### Calculated density of states near the Fermi level, volume per atom and density of crystals of space group Amm2

The table below lists the density of states near the Fermi level, volume per atom and density of 8 crystals of space group Amm2, as calculated with PBEsol in GPAW. The mean atomic mass did not come from the calculations. It was obtained directly from the formula of each crystal.

| crystal | DOS within 0.2 eV of the Fermi level (states/eV per atom) | volume per atom (Å³) | mean atomic mass (u) | density (g/cm³) |
|---|---|---|---|---|
| SbSe2F | 0.45 | 33.298 | 74.7 | 3.724 |
| TiAl4Mo | 0.66 | 15.203 | 42.0 | 4.583 |
| Hf2Si2Ge3C | 0.48 | 19.524 | 80.4 | 6.836 |
| Ti2Pd3MoGe3 | 0.76 | 15.144 | 81.0 | 8.880 |
| Cu3Ag3Sn2 | 0.27 | 16.193 | 94.0 | 9.635 |
| Ni3Ag3Sn2 | 0.56 | 15.271 | 92.1 | 10.019 |
| Ag5AuSn2 | 0.27 | 18.227 | 121.7 | 11.089 |
| W3Mo3B2P2 | 0.55 | 12.632 | 92.3 | 12.133 |

The volume per atom ranged from 12.632 Å³ for W3Mo3B2P2 to 33.298 Å³ for SbSe2F. On the whole, where the density of states near the Fermi level was higher, the volume per atom was smaller.

One exception was TiAl4Mo, whose density of states near the Fermi level of 0.66 states/eV per atom was higher than the 0.55 states/eV per atom of W3Mo3B2P2, while its volume per atom, 15.203 Å³, was larger than that of W3Mo3B2P2, 12.632 Å³. A mean volume per atom of 14.326 Å³ was found for the 3 crystals that contain molybdenum, against 20.503 Å³ for the rest.